This table contains minimum direct gap, density and mean nearest-neighbour distance of 10 crystals of space group I4/mmm that contain oxygen. The values come from PBE calculations run in VASP 6.6.1.

\begin{tabular}{lrrr}
\hline
crystal & minimum direct gap (eV) & density (g/cm³) & mean nearest-neighbour distance (Å) \\
\hline
LiCuO & 1.754 & 4.09 & 1.90 \\
Nb2O5 & 1.038 & 3.30 & 1.92 \\
Mg5Cd2O7 & 2.348 & 4.92 & 2.12 \\
La2MgO4 & 2.632 & 6.30 & 2.14 \\
Ba2GeO4 & 2.550 & 6.28 & 2.18 \\
KAgO & 1.609 & 3.90 & 2.29 \\
Ce2ZrO6 & 1.965 & 6.76 & 2.30 \\
Ba4CdO5 & 1.731 & 5.92 & 2.50 \\
Ba4SrO5 & 2.181 & 5.58 & 2.68 \\
K4I2O & 1.285 & 2.78 & 2.92 \\
\hline
\end{tabular}

The data show a tendency for density to increase with minimum direct gap: entries with a larger minimum direct gap mostly have a higher density. Mg5Cd2O7 and Ce2ZrO6 do not follow this tendency. Mg5Cd2O7 has the larger minimum direct gap (2.348 eV against 1.965 eV), but its density is lower (4.92 g/cm³ against 6.76 g/cm³). LiCuO and Ba4CdO5 have nearly the same minimum direct gap (1.754 eV and 1.731 eV) but clearly different densities (4.09 g/cm³ and 5.92 g/cm³).